We start from 13 elemental crystals. For each of them the table gives the density of states near the Fermi level, mean nearest-neighbour distance and Fermi velocity, calculated at the rev-vdW-DF2 level with CP2K 2026.2.

| crystal | DOS within 0.2 eV of the Fermi level (states/eV per atom) | mean nearest-neighbour distance (Å) | mean Fermi velocity (×10⁵ m/s) |
|---|---|---|---|
| Sb (hcp) | 0.7 | 3.3810 | 10.4 |
| Cu (fcc) | 0.3 | 2.5648 | 10.9 |
| Si (I4_1/amd) | 0.4 | 2.4987 | 12.5 |
| Lu (hcp) | 1.7 | 3.3426 | 3.0 |
| In (hcp) | 0.5 | 3.3565 | 12.8 |
| Re (fcc) | 0.9 | 2.7550 | 7.4 |
| Pt (R-3m) | 1.9 | 2.7719 | 3.4 |
| Ag (R-3m) | 0.3 | 2.9012 | 13.4 |
| Ti (hcp) | 1.1 | 2.8585 | 2.7 |
| Al (hcp) | 0.4 | 2.8375 | 14.8 |
| Al (bcc) | 0.4 | 2.8047 | 16.4 |
| Pt (fcc) | 1.8 | 2.7969 | 4.2 |
| Sb (Pm-3m) | 0.5 | 3.1446 | 15.4 |

In most cases, the crystal with the higher Fermi velocity has the lower density of states near the Fermi level. Sb (Pm-3m) and Cu go against this. The Fermi velocity is higher for Sb (Pm-3m) (15.4 ×10⁵ m/s) than for Cu (10.9 ×10⁵ m/s), whereas the density of states near the Fermi level of Sb (Pm-3m), 0.5 states/eV per atom, is higher than that of Cu, 0.3 states/eV per atom. Al (bcc) and Ag likewise do not follow the pattern, because Al (bcc) combines the higher Fermi velocity (16.4 ×10⁵ m/s versus 13.4 ×10⁵ m/s) with a density of states near the Fermi level that is higher (0.4 states/eV per atom versus 0.3 states/eV per atom).